### Table of volume per atom and density: crystals that contain titanium

For 8 crystals that contain titanium I calculated the volume per atom and density with MEAM, using LAMMPS. The results are in the table. Mean atomic mass is taken from the formula and is not an output of the runs.

| crystal | structure | volume per atom (Å³) | mean atomic mass (u) | density (g/cm³) |
|---|---|---|---|---|
| Ti3Pt | Pm-3n | 16.472 | 84.67 | 8.5 |
| TiPd | CsCl type | 15.604 | 77.14 | 8.2 |
| Ti3Ni | P6_3/mmc | 15.344 | 50.57 | 5.5 |
| Ti3Co | Cu3Au type | 14.880 | 50.63 | 5.7 |
| TiCo | R-3m | 13.264 | 53.40 | 6.7 |
| TiNi3 | P6_3/mmc | 12.022 | 55.99 | 7.7 |
| TiN | P6_3/mmc | 9.687 | 30.94 | 5.3 |
| TiAlN2 | P4/mmm | 9.199 | 25.72 | 4.6 |

Of all entries, Ti3Pt comes out with the largest volume per atom (16.472 Å³). The smallest volume per atom is that of TiAlN2, at 9.199 Å³. As a rule in this table, a higher mean atomic mass goes together with a larger volume per atom. An exception is TiNi3: its mean atomic mass is higher than that of Ti3Ni (55.99 u against 50.57 u), yet its volume per atom is smaller (12.022 Å³ against 15.344 Å³).